### Exercise: ionisation energy, electron affinity and band gap of sheets that contain zirconium

This exercise uses calculated data for 11 sheets that contain zirconium. The table gives ionisation energy, electron affinity and band gap, obtained with PBE in SIESTA. All crystal structures had been optimized with PBEsol before the calculations.

```
crystal      ionisation energy (eV)  electron affinity (eV)  band gap (eV)
ZrS2                          6.376                    5.31           1.06
ZrSe2                         5.603                    5.16           0.45
Zr3TeS5                       5.820                    5.14           0.68
Zr3PtSe8                      5.414                    5.13           0.28
ZrHf2S6                       6.232                    5.13           1.10
ZrHf2SeS5                     6.083                    5.10           0.98
Zr2Hf4Se7S5                   5.762                    5.08           0.68
Zr2Hf4Se11S                   5.542                    5.04           0.50
ZrHf2Se6                      5.476                    5.00           0.47
ZrPt3Se8                      5.484                    4.94           0.55
ZrPtSe4                       5.084                    4.93           0.15
```

A tendency appears when we sort by the ionisation energy. As the ionisation energy becomes higher, the electron affinity mostly becomes larger. An example against the trend is ZrHf2SeS5 compared with ZrSe2. With 6.083 eV against 5.603 eV, ZrHf2SeS5 has the higher ionisation energy. Its electron affinity, however, is smaller: 5.10 eV against 5.16 eV.

The largest electron affinity in the table belongs to ZrS2, at 5.31 eV. The smallest belongs to ZrPtSe4, at 4.93 eV. Split the table into two groups. The 8 crystals that contain selenium have a mean electron affinity of 5.05 eV. The others have a mean of 5.19 eV.